**Crystals of space group Pa-3 that contain antimony: lattice parameter a and formation energy**

Collected here are 7 crystals of space group Pa-3 that contain antimony together with their lattice parameter a and formation energy, as calculated in UPET with PET-OMat-S.

| crystal | a (Å) | formation energy (eV/atom) |
|---|---|---|
| GaSb | 7.6010 | -0.0488 |
| PdSb2 | 6.5696 | -0.3264 |
| BaSb2 | 8.2949 | -0.2404 |
| AlSb | 7.6028 | -0.0359 |
| PtSb2 | 6.5490 | -0.4548 |
| InSb | 8.0822 | -0.0380 |
| CoSb2 | 6.2461 | -0.0268 |

Knowing the formation energy of one of these crystals tells us little about its lattice parameter a.